**Values of mean nearest-neighbour distance and density for a set of crystals of space group P-43m**

For 8 crystals of space group P-43m, the mean nearest-neighbour distance and density were calculated with PET-OMAD-S. The calculations were performed with UPET 0.3.1, and the results are collected in the table. A note on the mass column. No calculation is needed for it. It comes from the chemical formula alone.

```json
[
  {"crystal": "LiAuSb", "mean atomic mass (u)": 108.56, "mean nearest-neighbour distance (Å)": 2.755, "density (g/cm³)": 8.3},
  {"crystal": "Li4Al4Si3Ge", "mean atomic mass (u)": 24.38, "mean nearest-neighbour distance (Å)": 2.554, "density (g/cm³)": 2.4},
  {"crystal": "NbCu3Te4", "mean atomic mass (u)": 99.24, "mean nearest-neighbour distance (Å)": 2.592, "density (g/cm³)": 6.5},
  {"crystal": "Ti4PdPt3Sn4", "mean atomic mass (u)": 113.16, "mean nearest-neighbour distance (Å)": 2.641, "density (g/cm³)": 9.7},
  {"crystal": "Hg4TeSe3", "mean atomic mass (u)": 145.86, "mean nearest-neighbour distance (Å)": 2.685, "density (g/cm³)": 8.0},
  {"crystal": "Hf3SnO8", "mean atomic mass (u)": 65.18, "mean nearest-neighbour distance (Å)": 2.053, "density (g/cm³)": 9.9},
  {"crystal": "B4Sb3P", "mean atomic mass (u)": 54.94, "mean nearest-neighbour distance (Å)": 2.100, "density (g/cm³)": 5.7},
  {"crystal": "Al3BP4", "mean atomic mass (u)": 26.96, "mean nearest-neighbour distance (Å)": 2.158, "density (g/cm³)": 2.5}
]
```

- For LiAuSb the mean nearest-neighbour distance is 2.755 Å. No crystal in the table goes above that. For Hf3SnO8 it is 2.053 Å, and none goes below.
- The mean nearest-neighbour distance and the mean atomic mass tend to rise together in this table. A crystal with a larger mean nearest-neighbour distance will most often have a higher mean atomic mass. A few may break the pattern.
- Here is a case that breaks the rule. Li4Al4Si3Ge has a mean nearest-neighbour distance of 2.554 Å, Hf3SnO8 one of 2.053 Å. So the mean nearest-neighbour distance is larger for Li4Al4Si3Ge. Its mean atomic mass is 24.38 u, though, and that is lower than 65.18 u for Hf3SnO8.